The table below gives defect formation energy, outward shift of the neighbours and gap between filled and empty levels for 10 point defects in crystals that contain hafnium, calculated with PBEsol using VASP 6.6.1.

```json
[
  {"crystal": "ZrHf3O8", "crystal structure": "P-4m2", "defect": "Zr-on-Hf antisite (site 1 of 2), cell of 48 atoms", "defect formation energy (eV)": 0.291, "mean outward shift of neighbours (Å)": 0.0, "gap between filled and empty levels (eV)": 4.276},
  {"crystal": "ZrHfO4", "crystal structure": "P2_1/m", "defect": "Zr-on-Hf antisite, cell of 24 atoms", "defect formation energy (eV)": 0.300, "mean outward shift of neighbours (Å)": 0.0, "gap between filled and empty levels (eV)": 4.160},
  {"crystal": "ZrHf2TiO8", "crystal structure": "P-42m", "defect": "Zr-on-Hf antisite, cell of 24 atoms", "defect formation energy (eV)": 0.294, "mean outward shift of neighbours (Å)": 0.0, "gap between filled and empty levels (eV)": 3.397},
  {"crystal": "Hf3Si3N8", "crystal structure": "R3", "defect": "Si-on-Hf antisite, cell of 28 atoms", "defect formation energy (eV)": 2.348, "mean outward shift of neighbours (Å)": -0.2, "gap between filled and empty levels (eV)": 2.425},
  {"crystal": "HfZn2GeO6", "crystal structure": "R3", "defect": "Ge-on-Zn antisite (site 1 of 2), cell of 40 atoms", "defect formation energy (eV)": 2.066, "mean outward shift of neighbours (Å)": 0.2, "gap between filled and empty levels (eV)": 1.848},
  {"crystal": "Hf2TiSnO8", "crystal structure": "Immm", "defect": "O vacancy (next to 1 Hf, 1 Sn and 1 Ti), cell of 23 atoms", "defect formation energy (eV)": 3.930, "mean outward shift of neighbours (Å)": 0.0, "gap between filled and empty levels (eV)": 1.091},
  {"crystal": "HfSi3Ge2N8", "crystal structure": "C2", "defect": "Si vacancy (site 1 of 2), cell of 27 atoms", "defect formation energy (eV)": 6.100, "mean outward shift of neighbours (Å)": -0.5, "gap between filled and empty levels (eV)": 0.764},
  {"crystal": "Hf2SN2", "crystal structure": "Immm", "defect": "S vacancy, cell of 24 atoms", "defect formation energy (eV)": 4.353, "mean outward shift of neighbours (Å)": 0.0, "gap between filled and empty levels (eV)": 0.592},
  {"crystal": "HfSiO4", "crystal structure": "Cmmm", "defect": "O vacancy (next to 2 Si), cell of 23 atoms", "defect formation energy (eV)": 5.490, "mean outward shift of neighbours (Å)": 0.3, "gap between filled and empty levels (eV)": 0.217},
  {"crystal": "HfTi3O8", "crystal structure": "P2", "defect": "Ti vacancy (site 3 of 3), cell of 23 atoms", "defect formation energy (eV)": 16.232, "mean outward shift of neighbours (Å)": 0.2, "gap between filled and empty levels (eV)": 0.000}
]
```

Across the table, a larger gap between filled and empty levels tends to go with a lower defect formation energy. The Zr-on-Hf antisite in ZrHfO4 and the Zr-on-Hf antisite in ZrHf2TiO8 go against this tendency. The Zr-on-Hf antisite in ZrHfO4 has the larger gap between filled and empty levels of the two (4.160 eV against 3.397 eV), yet its defect formation energy (0.300 eV) is higher than that of the Zr-on-Hf antisite in ZrHf2TiO8 (0.294 eV).

Keep in mind that the defects are neutral and that their energies refer to exchange of atoms with the pure elements.